The following table reports calculated values of the electronic permittivity, mean nearest-neighbour distance and minimum direct gap for 7 crystals that contain titanium, obtained at the PBE+D3(BJ) level in VASP.

| crystal | structure | electronic relative permittivity | mean nearest-neighbour distance (Å) | minimum direct gap (eV) |
|---|---|---|---|---|
| TiPbCl6 | R3 | 4.49 | 2.4154 | 2.018 |
| TiPbBr6 | R3 | 5.84 | 2.5810 | 1.426 |
| TiF4 | I4/mmm | 2.92 | 1.8585 | 2.951 |
| TiCl4 | P2/c | 3.98 | 2.2558 | 2.425 |
| HfTiCl8 | P2 | 3.58 | 2.3171 | 2.419 |
| ZrHf2TiBr4N4 | Fmm2 | 6.28 | 2.2705 | 1.390 |
| TiSnN2Cl2 | Pmm2 | 7.07 | 2.1991 | 1.408 |

At one end of the range of minimum direct gaps stands TiF4 with 2.951 eV, at the other ZrHf2TiBr4N4 with 1.390 eV. Taken together, the entries show the minimum direct gap falling as the electronic permittivity grows in most cases, so that a higher electronic permittivity mostly goes with a smaller minimum direct gap. A counterexample is provided by TiCl4, whose electronic permittivity is higher than that of HfTiCl8 (3.98 against 3.58) while its minimum direct gap is larger (2.425 eV against 2.419 eV).